The elastic constant C12, band gap and Young's modulus of 12 crystals that contain aluminium are collected here. Each value is the result of a calculation with optB88-vdW in SIESTA.

| crystal | structure | C12 (GPa) | band gap (eV) | Young's modulus (GPa) |
|---|---|---|---|---|
| AlF3 | R-3c | -39 | 7.8 | 133.01 |
| YAlO3 | cubic perovskite | 118 | 2.9 | 353.12 |
| NbAlPb2O6 | Fm-3m | 126 | 2.6 | 231.43 |
| YAlN2 | P3m1 | 81 | 2.0 | 109.43 |
| ScAlInN3 | P3m1 | 121 | 1.7 | 294.85 |
| Al2SeS | R3m | 25 | 1.3 | 45.02 |
| AlSb | zinc blende | 36 | 1.3 | 72.20 |
| Al3Sb2As | I-4m2 | 21 | 1.0 | 79.88 |
| Al3BiSb2 | I-4m2 | 18 | 0.6 | 67.00 |
| YScAlN3 | P3m1 | 121 | 0.4 | 293.13 |
| AlRu | CsCl type | 141 | 0.0 | 260.16 |
| Al3Rh | Cu3Au type | 96 | 0.0 | 105.31 |

At one end of the Young's modulus column stands YAlO3 with 353.12 GPa. At the other end stands Al2SeS with 45.02 GPa. Where the Young's modulus is higher, the elastic constant C12 is mostly higher too. Not every crystal fits. AlF3 has the higher Young's modulus (133.01 GPa, against 72.20 GPa for AlSb) but the lower elastic constant C12 (-39 GPa, against 36 GPa). YAlO3 and NbAlPb2O6 also go against the tendency. YAlO3 has the higher Young's modulus (353.12 GPa against 231.43 GPa), yet its elastic constant C12 is lower than that of NbAlPb2O6: 118 GPa against 126 GPa. Crystals that contain antimony, 3 in all, average 73.03 GPa in Young's modulus, against 202.83 GPa for the rest.